## Calculated volume per atom and density across crystals that contain nitrogen

Here we have 17 crystals that contain nitrogen. Their volume per atom and density were computed with PBEsol, using ABINIT. Unlike the other columns, the mean atomic mass needs no calculation, since the formula fixes it.

| crystal | mean atomic mass (u) | volume per atom (Å³) | density (g/cm³) |
|---|---|---|---|
| CrN (CsCl type) | 33.0 | 7.59 | 7.22 |
| CrN (WC type) | 33.0 | 7.81 | 7.02 |
| AlN (rock salt) | 20.5 | 8.27 | 4.12 |
| CrN (zinc blende) | 33.0 | 10.21 | 5.37 |
| TaN (rock salt) | 97.5 | 10.48 | 15.45 |
| ZrTiN2 (R-3m) | 41.8 | 10.56 | 6.57 |
| ZrTiN2 (P4/mmm) | 41.8 | 10.69 | 6.49 |
| Nb2CN (R-3m) | 53.0 | 10.85 | 8.11 |
| GaN (wurtzite) | 41.9 | 11.38 | 6.11 |
| TaCuN2 (R-3m) | 68.1 | 12.18 | 9.29 |
| Zr2CN (R-3m) | 52.1 | 12.29 | 7.04 |
| Ta2N (CdI2 type) | 125.3 | 13.23 | 15.73 |
| Cu3N (ReO3 type) | 51.2 | 13.35 | 6.36 |
| HfN (zinc blende) | 96.2 | 14.40 | 11.10 |
| TbN (rock salt) | 86.5 | 14.45 | 9.94 |
| NdN (rock salt) | 79.1 | 15.53 | 8.46 |
| LaN (P4/nmm) | 76.5 | 17.55 | 7.23 |

For the volume per atom, the extremes are LaN (17.55 Å³) and CrN (CsCl type) (7.59 Å³). The mean atomic mass and the volume per atom move in the same direction for most of these crystals, with a higher mean atomic mass generally meaning a larger volume per atom. The tendency does not hold for TaN compared with Cu3N. Although the mean atomic mass of TaN is higher, at 97.5 u against 51.2 u, its volume per atom of 10.48 Å³ is smaller than the 13.35 Å³ of Cu3N. Likewise, when we compare Ta2N with LaN, we see a higher mean atomic mass for Ta2N (125.3 u vs. 76.5 u) together with a smaller volume per atom (13.23 Å³ vs. 17.55 Å³). Averaged over the 3 crystals that contain chromium, the volume per atom is 8.54 Å³, compared with 12.52 Å³ for the rest.